**Data brief: maximum atomic spin moment and density of states near the Fermi level of point defects in crystals that contain cobalt**

This brief covers 11 point defects in crystals that contain cobalt. For each, it gives maximum atomic spin moment and density of states near the Fermi level. The values come from PBEsol calculations run in FLEUR MaX-R8.1. The geometries are r2SCAN-relaxed.

| crystal | crystal structure | defect | max. spin moment of an atom (μB) | DOS within 0.4 eV of the Fermi level (states/eV per atom) |
|---|---|---|---|---|
| CoNi3 | Cu3Au type | H interstitial, cell of 33 atoms | 1.729 | 1.4 |
| Co3CuN | Pm-3m | C-doped, cell of 40 atoms | 1.342 | 1.1 |
| FeCo2Si | Heusler | Sb-doped, cell of 32 atoms | 2.750 | 1.1 |
| Co2B | I4/mcm | 25% P | 0.896 | 1.1 |
| Co | fcc | Sb-doped, cell of 27 atoms | 1.739 | 1.1 |
| FeCo2Ge | Heusler | 25% Ni | 2.820 | 0.9 |
| CoCu2Ag | P3m1 | 25% Fe | 2.891 | 0.7 |
| MnCo2Si | Heusler | Sb-doped, cell of 32 atoms | 2.972 | 0.4 |
| Al2CoRh | P4/mmm | 25% Pd | 0.450 | 0.4 |
| MnGaCo2 | Heusler | Ni-doped, cell of 32 atoms | 2.724 | 0.7 |
| TiAlCo2 | Heusler | Ge-doped, cell of 32 atoms | 0.678 | 0.6 |

Sb-doped MnCo2Si has the largest maximum atomic spin moment in the table: 2.972 μB. Al2CoRh with 25% Pd has the smallest: 0.450 μB. No clear trend links the maximum atomic spin moment to the density of states near the Fermi level here. By maximum atomic spin moment, Sb-doped FeCo2Si and Ni-doped MnGaCo2 are almost equal, at 2.750 μB and 2.724 μB. By density of states near the Fermi level, they are not, at 1.1 states/eV per atom and 0.7 states/eV per atom.